The table below lists the band gaps of 11 crystals of space group Cm that contain oxygen, calculated with WC in GPAW 26.7.0. We did not relax the structures again. They had been relaxed earlier with r2SCAN. The mean atomic mass was not a result of the calculations. It follows from the formula.

| crystal | mean atomic mass (u) | band gap (eV) |
|---|---|---|
| Y2Sc2ZrHfO10 | 44 | 4.54 |
| YSc3ZrHfO10 | 41 | 4.43 |
| Y3ScZrHfO10 | 46 | 4.34 |
| Al2SiGeO7 | 24 | 3.77 |
| Zr2TiGeO8 | 36 | 3.16 |
| CuCNO | 26 | 2.30 |
| MgZnO2 | 30 | 1.89 |
| HfAlGaMoO8 | 42 | 1.67 |
| HfAl2MoO8 | 38 | 1.50 |
| Zr3Hf3SN6O2 | 64 | 1.25 |
| TiV3O8 | 27 | 0.00 |

At the top of the range for band gap was Y2Sc2ZrHfO10 with 4.54 eV. At the bottom was TiV3O8 with 0.00 eV. Sorting the crystals by mean atomic mass did not bring the band gap into any clear order.